Crystals of space group P2_1: transverse speed of sound, maximum zone-centre phonon frequency without LO shift and longitudinal speed of sound

Listed are 8 crystals of space group P2_1 together with their transverse speed of sound, maximum zone-centre phonon frequency without LO shift and longitudinal speed of sound. The values were calculated in UPET with PET-OMat-S.

```
crystal,transverse speed of sound (km/s),"max. phonon at Γ, no LO shift (cm⁻¹)",longitudinal speed of sound (km/s)
Co2SbAsS2,3.449,365,5.85
Pd4Si3Ge,2.443,351,5.04
Pd2Sb2PBr,1.824,283,3.96
Pd2Sb2PI,1.826,264,3.86
Pd2Sb2PCl,1.697,295,3.84
Co2SbAsSe2,3.092,284,5.31
Ni2Sb2PCl,2.210,318,4.34
MgAlPt2,2.000,341,4.19
```

At the upper end of the longitudinal speed of sound values stands Co2SbAsS2, with 5.85 km/s. At the lower end stands Pd2Sb2PCl, with 3.84 km/s. For most pairs of crystals in the table, the one with the higher longitudinal speed of sound also has the higher transverse speed of sound. The tendency does not hold for Pd2Sb2PBr and Pd2Sb2PI. With a longitudinal speed of sound of 3.96 km/s, Pd2Sb2PBr exceeds Pd2Sb2PI (3.86 km/s) in this respect, but its transverse speed of sound of 1.824 km/s is lower than that of Pd2Sb2PI, which is 1.826 km/s. No steady trend in the longitudinal speed of sound is found through the series Pd2Sb2PCl 3.84 km/s, Pd2Sb2PBr 3.96 km/s, Pd2Sb2PI 3.86 km/s, in which one element descends its group.